Using the unnamed code and PBEsol, we calculated the density of states near the Fermi level and distance to the site's neighbours for 7 point defects in crystals that contain chromium, and the table shows the results.

```
crystal    crystal structure                      defect  DOS within 0.4 eV of the Fermi level (states/eV per atom)  mean distance to neighbours (Å)
MnCrSb2                 Pnnm                       25% V                                                      0.654                            2.721
Cr3Ge                  Pm-3n                     16.7% V                                                      0.673                            2.649
MnCrAs                P4/nmm   V-doped, cell of 24 atoms                                                      0.929                            2.598
CrSi2                 I4/mmm  Ta-doped, cell of 27 atoms                                                      0.233                            2.558
NbCrW2N4                P3m1                     4.17% S                                                      0.450                            2.321
CrW4N5                  Amm2                       10% O                                                      0.573                            2.175
CrIn2TeO8               Cmmm   N-doped, cell of 24 atoms                                                      0.117                            1.618
```

There is a clear tendency here for a larger distance to the site's neighbours to come with a higher density of states near the Fermi level. MnCrSb2 with 25% V and V-doped MnCrAs go against this trend. MnCrSb2 with 25% V has the larger distance to the site's neighbours (2.721 Å against 2.598 Å), yet its density of states near the Fermi level is lower, at 0.654 states/eV per atom against 0.929 states/eV per atom.

A similar distance to the site's neighbours does not guarantee a similar density of states near the Fermi level. V-doped MnCrAs and Ta-doped CrSi2 are close in distance to the site's neighbours (2.598 Å and 2.558 Å) yet differ clearly in density of states near the Fermi level (0.929 states/eV per atom and 0.233 states/eV per atom). Of all the crystals here, V-doped MnCrAs has the highest density of states near the Fermi level (0.929 states/eV per atom) and N-doped CrIn2TeO8 the lowest (0.117 states/eV per atom).